Maximum gap near the Fermi level and defect formation energy across point defects in crystals that contain aluminium

Below are 9 point defects in crystals that contain aluminium with their maximum gap near the Fermi level and defect formation energy, all computed at the PBE level using VASP 6.6.1.

```
crystal	crystal structure	defect	max. gap near the Fermi level (eV)	defect formation energy (eV)
MgAlInO4	R3m	Cu interstitial, cell of 29 atoms	1.09	4.24
Al3InSb2P2	Cm	P-on-Sb antisite (next to 4 Al), cell of 32 atoms	0.88	-0.57
MgAl2O4	spinel	Al vacancy, cell of 27 atoms	4.22	11.64
ScAl2GaO6	R3	Al interstitial, cell of 41 atoms	2.67	3.95
Zn2Al3InO8	Cm	Al vacancy (site 2 of 3), cell of 27 atoms	2.22	10.84
AlGaIn2P4	Pmm2	In-on-Ga antisite, cell of 32 atoms	1.21	0.33
ScAlSb2	R3m	Al vacancy, cell of 27 atoms	0.48	2.75
Al2SbAs	P-4m2	Al vacancy (next to 4 As), cell of 31 atoms	0.93	3.37
AlInO3	R3m	Al vacancy, cell of 34 atoms	1.90	10.75
```

In this set, the defect formation energy is highest for the Al vacancy in MgAl2O4 (11.64 eV) and lowest for the P-on-Sb antisite in Al3InSb2P2 (-0.57 eV). On the whole, entries whose defect formation energy is higher also show a larger maximum gap near the Fermi level. The Al vacancy in Al2SbAs runs against this trend: its defect formation energy is higher than that of the In-on-Ga antisite in AlGaIn2P4 (3.37 eV against 0.33 eV), yet its maximum gap near the Fermi level, at 0.93 eV, is smaller than the 1.21 eV of the In-on-Ga antisite in AlGaIn2P4. Likewise, the maximum gap near the Fermi level of the Al vacancy in AlInO3 is smaller than that of the Al interstitial in ScAl2GaO6 (1.90 eV against 2.67 eV), even though the Al vacancy in AlInO3 has the higher defect formation energy, 10.75 eV compared with 3.95 eV. Averaged over the 5 entries that contain oxygen, the defect formation energy is 8.28 eV. For the rest it is 1.47 eV.